Listed below are 12 crystals that contain nitrogen with their maximum zone-centre phonon frequency without LO shift, minimum optical phonon frequency and mean nearest-neighbour distance. All values were calculated with BLYP, using SIESTA 5.4.2.

```
crystal	structure	max. phonon at Γ, no LO shift (cm⁻¹)	min. optical phonon at Γ (cm⁻¹)	mean nearest-neighbour distance (Å)
ZnCd3N	Pm-3m	355.0	-27.8	2.521
ZrMo3N4	P2/m	562.0	-151.3	2.226
MoN	WC type	447.4	429.8	2.220
W2MoN3	Amm2	530.1	54.3	2.214
Ta6CN2	P312	648.8	111.1	2.195
MgZrN2	P3m1	628.4	129.8	2.125
Al2PN	P3m1	610.7	155.1	2.069
ZnNi3N	Pm-3m	575.0	125.6	2.064
GaAl3N4	P-4m2	783.9	183.0	1.933
MgSiN2	R3m	996.4	209.9	1.816
AlB2PN2	P3m1	1008.5	171.3	1.682
B3PN2	Imm2	982.0	384.9	1.669
```

A larger mean nearest-neighbour distance tends to go with a lower maximum zone-centre phonon frequency without LO shift, though not in every case. Not every pair follows the tendency. Ta6CN2 has a larger mean nearest-neighbour distance than ZnNi3N (2.195 Å and 2.064 Å), but its maximum zone-centre phonon frequency without LO shift is higher (648.8 cm⁻¹ and 575.0 cm⁻¹). The table lists imaginary frequencies as negative values. Where one appears, the structure is not stable in this form.